Computed lattice parameter a and density of selected crystals of space group Pmmm

For 11 crystals of space group Pmmm, the lattice parameter a and density were calculated in the unnamed plane-wave code with r2SCAN. The results are tabulated here. The column of mean atomic mass comes from the chemical formula alone.

```
crystal,mean atomic mass (u),a (Å),density (g/cm³)
CuAuPd4Sn2,115,3.9463,11.849
Hg6Te3SeS2,144,4.1307,9.484
Pb6Te3SeS2,147,4.4592,7.770
Ti3WSi2Ge2,66,3.5610,7.262
Ti3TaSi2Ge2,66,3.6351,7.035
Sn6Te3SeS2,103,4.3482,5.880
Ti3NbSi2Ge2,55,3.6376,5.843
TiNbAl12W2,52,3.8039,5.677
Ge6Te3SeS2,80,4.0697,5.591
Ti3VSi2Ge2,49,3.5801,5.552
ZrTiO4,34,3.1209,4.809
```

A larger lattice parameter a mostly goes with a higher mean atomic mass in this table. TiNbAl12W2 has a larger lattice parameter a than Ti3WSi2Ge2 (3.8039 Å against 3.5610 Å). Its mean atomic mass is nevertheless lower: 52 u against 66 u. The 4 crystals that contain selenium have a mean lattice parameter a of 4.2519 Å, the others one of 3.6121 Å. Calculations of this kind say nothing about synthesis. Some of the crystals listed exist only on paper.